Fermi velocity and maximum atomic spin moment computed for crystals that contain cobalt

The table below lists the Fermi velocity and maximum atomic spin moment of 8 crystals that contain cobalt, calculated with r2SCAN+rVV10 in VASP. Prior to these calculations, the geometries were relaxed with PBEsol.

```
crystal      structure  mean Fermi velocity (×10⁵ m/s)  max. spin moment of an atom (μB)
CoCu2Ag           Pmm2                            2.94                              1.81
CoCuPt    half-Heusler                            2.84                              2.22
Fe2CoNi           Pmmm                            3.59                              2.79
MnCo3           P4/mmm                            2.91                              3.32
CoNiPt            P3m1                            3.79                              2.01
TiCo         CsCl type                            4.36                              1.30
ZrCo2Sn        Heusler                            5.22                              1.22
CoCuPtRu          P4mm                            3.40                              1.77
```

The Fermi velocity is highest for ZrCo2Sn (5.22 ×10⁵ m/s) and lowest for CoCuPt (2.84 ×10⁵ m/s). For most of the crystals, a higher Fermi velocity goes together with a smaller maximum atomic spin moment.

An exception is Fe2CoNi: its Fermi velocity (3.59 ×10⁵ m/s) is higher than that of CoCu2Ag (2.94 ×10⁵ m/s), yet its maximum atomic spin moment (2.79 μB) is larger than that of CoCu2Ag (1.81 μB). Separating the 3 crystals that contain copper from the others gives mean values of the Fermi velocity of 3.06 ×10⁵ m/s and 3.97 ×10⁵ m/s, respectively.